We report the Young's modulus, bulk modulus and formation energy of 10 crystals that contain silver, calculated at the PET-MAD-S 1.6 level with UPET 0.3.1.

| crystal | Young's modulus (GPa) | bulk modulus (GPa) | formation energy (eV/atom) |
|---|---|---|---|
| Cs2K2Ag2BiSb (Pm) | 17.22 | 16 | −0.450 |
| KCuAgI3 (Pmm2) | 19.90 | 24 | −0.834 |
| Zn4In2CuAgSe8 (Amm2) | 58.91 | 57 | −0.692 |
| MgCd2Ag3 (P-3m1) | 51.17 | 71 | −0.119 |
| SrAgN (P4_2/mmc) | 97.71 | 74 | −0.345 |
| In2Ag7Au2Sn (Amm2) | 47.14 | 77 | 0.040 |
| Cu3Ag3Sn2 (Pm) | 67.15 | 95 | 0.094 |
| Cu5Ag3 (I4/mmm) | 121.16 | 116 | 0.122 |
| AlCu2Ag (R-3m) | 92.05 | 123 | −0.065 |
| AgPd3 (Cu3Au type) | 118.28 | 148 | −0.010 |

In this set, the formation energy spans −0.834 eV/atom (KCuAgI3) to 0.122 eV/atom (Cu5Ag3). As a general tendency, the formation energy is higher in crystals whose bulk modulus is higher. For AlCu2Ag and In2Ag7Au2Sn the pattern is reversed: AlCu2Ag leads in bulk modulus (123 GPa against 77 GPa), yet its formation energy is lower (−0.065 eV/atom against 0.040 eV/atom). AgPd3 and Cu3Ag3Sn2 do not follow the tendency either, since AgPd3 has the higher bulk modulus (148 GPa vs. 95 GPa) while its formation energy is lower than that of Cu3Ag3Sn2 (−0.010 eV/atom vs. 0.094 eV/atom). Some of the crystals considered here exist only on paper, and calculations like these cannot show whether all of them can be made.